### Computed substitution energy and distance to the site's neighbours for a set of chlorine-doped crystals

Calculated substitution energy and distance to the site's neighbours are given below for 9 chlorine-doped crystals. All values were obtained with r2SCAN+D3(BJ) using the unnamed plane-wave code.

```json
[
  {"crystal": "ZrTiSe4", "crystal structure": "P2/m", "defect": "Cl-doped, cell of 24 atoms", "substitution energy (eV)": -1.0, "mean distance to neighbours (Å)": 2.6769},
  {"crystal": "NbS2", "crystal structure": "P6_3/mmc", "defect": "Cl-doped, cell of 24 atoms", "substitution energy (eV)": -0.9, "mean distance to neighbours (Å)": 2.5843},
  {"crystal": "TaSe2", "crystal structure": "R3m", "defect": "Cl-doped, cell of 24 atoms", "substitution energy (eV)": -0.8, "mean distance to neighbours (Å)": 2.6073},
  {"crystal": "InSb3Te6", "crystal structure": "R3m", "defect": "Cl-doped, cell of 40 atoms", "substitution energy (eV)": -0.5, "mean distance to neighbours (Å)": 2.9675},
  {"crystal": "Sb2TeSe2", "crystal structure": "R3m", "defect": "Cl-doped, cell of 35 atoms", "substitution energy (eV)": -0.2, "mean distance to neighbours (Å)": 3.1037},
  {"crystal": "CsOs2O6", "crystal structure": "Fd-3m", "defect": "Cl-doped, cell of 36 atoms", "substitution energy (eV)": 0.9, "mean distance to neighbours (Å)": 2.4331},
  {"crystal": "W2Se3S", "crystal structure": "P3m1", "defect": "Cl-doped, cell of 24 atoms", "substitution energy (eV)": 1.1, "mean distance to neighbours (Å)": 2.5347},
  {"crystal": "W3MoS8", "crystal structure": "P-6m2", "defect": "Cl-doped, cell of 36 atoms", "substitution energy (eV)": 1.6, "mean distance to neighbours (Å)": 2.5142},
  {"crystal": "AlMoB", "crystal structure": "Cmcm", "defect": "Cl-doped, cell of 30 atoms", "substitution energy (eV)": 6.6, "mean distance to neighbours (Å)": 2.1608}
]
```

On the whole, the distance to the site's neighbours tends to be smaller where the substitution energy is higher. Compare Cl-doped Sb2TeSe2 and Cl-doped NbS2: the substitution energy is higher for Cl-doped Sb2TeSe2 (-0.2 eV as opposed to -0.9 eV), yet the distance to the site's neighbours of Cl-doped Sb2TeSe2 is larger, at 3.1037 Å against 2.5843 Å. Cl-doped Sb2TeSe2 has the largest distance to the site's neighbours in the table, at 3.1037 Å, while Cl-doped AlMoB has the smallest, at 2.1608 Å. The energies listed are for neutral defects, and the atoms removed or added are exchanged with the pure elements.